Crystals that contain sulfur: densities

Here you find calculated densities for 10 crystals that contain sulfur. The method is AM05, and the program is SIESTA. The mean atomic mass is taken from the formula. It is not a result of the calculations.

\begin{tabular}{lrrr}
\hline
crystal & structure & mean atomic mass (u) & density (g/cm³) \\
\hline
TaTeS & F-43m & 113.5 & 7.90 \\
Pb2TeS & P4/mmm & 143.5 & 7.83 \\
HgS & P4\_2/mnm & 116.3 & 7.09 \\
CdHgS2 & P-4m2 & 94.3 & 6.27 \\
CdHgS2 & R3m & 94.3 & 6.27 \\
Sn4Te2SeS & C2/m & 105.1 & 6.12 \\
In2CuAgSe2S2 & C2 & 77.9 & 5.26 \\
InCuSeS & P-4 & 72.3 & 5.22 \\
NbSO & Cmmm & 47.0 & 5.12 \\
Mg2TeS & P-4m2 & 52.1 & 3.06 \\
\hline
\end{tabular}

Crystals with a higher density tend to have a higher mean atomic mass as well. Compare CdHgS2 (P-4m2) (density 6.27 g/cm³, mean atomic mass 94.3 u) with Sn4Te2SeS (density 6.12 g/cm³, mean atomic mass 105.1 u). CdHgS2 (P-4m2) has the higher density, yet the lower mean atomic mass. TaTeS has the highest density in the table, with 7.90 g/cm³. Mg2TeS has the lowest density, with 3.06 g/cm³.